Results for crystals of space group R3m: minimum direct gap, effective electron mass and effective hole mass

For this part of the work we calculated the minimum direct gap, effective electron mass and effective hole mass of 10 crystals of space group R3m, using WC as implemented in FLEUR MaX-R8.1, and the results are collected in the table below. The structures used here were relaxed beforehand with PBE. The column for mean atomic mass is derived from the formulas alone and required no calculation.

```
crystal   minimum direct gap (eV)  electron mass (mₑ)  hole mass (mₑ)  mean atomic mass (u)
CsKICl                       3.79               0.386            1.66                 83.59
Al2AsP                       2.04               0.318            0.27                 39.96
LiYTe2                       2.01               2.442            1.04                 87.76
Zn4CdS5                      1.35               0.147            0.49                 53.42
GaBP2                        1.13               0.317            0.26                 35.62
Ga2CS                        1.06               0.318            0.28                 45.88
ZnPbTeSe                     0.84               0.447            0.40                119.79
Zn4HgS5                      0.71               0.120            0.42                 62.24
Mg2AsI                       0.64               0.146            0.30                 62.61
Al2SbP                       0.31               0.141            0.21                 51.67
```

As the mean atomic mass becomes higher, the effective hole mass generally becomes larger as well, though a few crystals may depart from this pattern. The comparison between ZnPbTeSe and CsKICl runs the other way. Although the mean atomic mass of ZnPbTeSe is higher, at 119.79 u against 83.59 u, its effective hole mass is smaller, at 0.40 mₑ against 1.66 mₑ. If we group together the 3 crystals that contain phosphorus, their mean effective hole mass comes to 0.25 mₑ, while the other crystals average 0.66 mₑ.